## Films with (001) faces that contain oxygen: ionisation energy, minimum direct gap and electron affinity

For this part of the report we calculated the ionisation energy, minimum direct gap and electron affinity of 14 films with (001) faces that contain oxygen using WC in GPAW 26.7.0, and the results are collected in the table. The structures we used were relaxed beforehand with a different method, PBEsol.

| crystal | crystal structure | film | ionisation energy (eV) | minimum direct gap (eV) | electron affinity (eV) |
|---|---|---|---|---|---|
| Ba2SnO4(001) | – | 13 Å, Ba at the surface | 3.78 | 2.590 | 1.263 |
| HfO2(001) | rutile | 8.0 Å | 5.21 | 3.301 | 1.944 |
| Na3PS3O(001) | – | 14 Å, O at the surface | 4.83 | 2.404 | 2.426 |
| BaSnPbO4(001) | – | 13 Å, Pb at the surface | 5.18 | 2.778 | 2.852 |
| AgAsO2(001) | C2 | 12.6 Å | 5.17 | 2.331 | 2.927 |
| MgZnO2(001) | – | 11 Å, Zn at the surface | 4.53 | 2.844 | 3.101 |
| SiGeN2O(001) | P2_1 | 9.6 Å | 6.36 | 2.967 | 3.672 |
| YNbO4(001) | P2/c | 10.5 Å | 7.21 | 3.553 | 3.741 |
| SiO2(001) | P4_12_12 | 5.3 Å | 7.77 | 3.429 | 4.364 |
| ZnO(001) | rock salt | 12.8 Å | 5.19 | 2.227 | 4.392 |
| TiO2(001) | – | 7 Å, O at the surface | 6.26 | 1.786 | 4.825 |
| Ti3Se2O4(001) | – | 7 Å, Se at the surface | 6.16 | 0.541 | 5.619 |
| SnO2(001) | rutile | 8.0 Å | 6.48 | 0.579 | 5.903 |
| Ti3S2O4(001) | – | 7 Å, S at the surface | 6.90 | 0.978 | 5.919 |

When we compare the electron affinity with the ionisation energy, we see that a larger electron affinity usually comes with a higher ionisation energy. This does not hold for MgZnO2(001) and HfO2(001), though: the electron affinity of MgZnO2(001) is larger (3.101 eV compared with 1.944 eV), yet its ionisation energy is lower than that of HfO2(001) (4.53 eV compared with 5.21 eV).